Below you'll find 13 films with (001) faces that contain oxygen with their band gap and surface energy. These are calculated values. The method was PBE, run in CP2K.

```
crystal        crystal structure    film  band gap (eV)  surface energy (J/m²)
ZnO(001)               rock salt  10.8 Å           0.64                   0.59
GeSnO4(001)                 P2/c  10.1 Å           0.99                   1.33
Ga2O3(001)                  C2/m  22.9 Å           0.87                   1.05
AlPO4(001)                  P2_1   9.0 Å           3.64                   0.88
NbAlO4(001)                 C2/m  18.7 Å           3.19                   0.69
ScNbO4(001)               I4_1/a   5.3 Å           3.70                   0.60
ZrGeO4(001)               I4_1/a   7.9 Å           3.58                   0.87
GeO2(001)               I4_1/amd  11.4 Å           0.00                   1.76
ZnWO4(001)                  P2/c   7.5 Å           2.80                   0.94
RuO2(001)                 rutile   6.2 Å           0.00                   1.64
SrO(001)               rock salt   7.8 Å           2.49                   0.53
Ti2O3(001)                  Pnma   8.2 Å           0.00                   1.73
Y2ZrCdO6(001)             P2_1/c   5.8 Å           2.21                   1.02
```

The surface energy ranges from 0.53 J/m² for SrO(001) to 1.76 J/m² for GeO2(001). Band gap and surface energy mostly move in opposite directions. Where the band gap is larger, the surface energy is usually lower. Compare ZnWO4(001) with ZnO(001). ZnWO4(001) has the larger band gap of the two, 2.80 eV against 0.64 eV. Its surface energy is still higher, 0.94 J/m² against 0.59 J/m².